Computed orbital moment of the most magnetic element and maximum atomic spin moment of crystals that contain iron

The following table presents the orbital moment of the most magnetic element and maximum atomic spin moment of 10 crystals that contain iron, as calculated with r2SCAN using the unnamed code.

| crystal | orbital moment of the most magnetic element (μB) | max. spin moment of an atom (μB) |
|---|---|---|
| FeCu3Se2S2 (Cmm2) | 0.051 | 3.031 |
| ZnFe2Co4Si (P4/mmm) | 0.037 | 2.973 |
| Fe6SiGeB (P-6) | 0.044 | 2.512 |
| ZnFeCo2 (Heusler) | 0.039 | 2.887 |
| FeNiPd2 (P4/mmm) | 0.054 | 3.487 |
| ZnFe2Co4Si (P4/nmm) | 0.039 | 2.952 |
| FeCu3Se2S2 (P-42m) | 0.036 | 3.140 |
| FeCu3Se4 (P-43m) | 0.059 | 3.145 |
| Fe6Ge2B (P-62m) | 0.047 | 2.558 |
| FeCo2Si (Heusler) | 0.035 | 3.102 |

The values of the orbital moment of the most magnetic element span the interval between 0.035 μB, found for FeCo2Si, and 0.059 μB, found for FeCu3Se4. Within this table, the maximum atomic spin moment and the orbital moment of the most magnetic element show no clear relation to each other.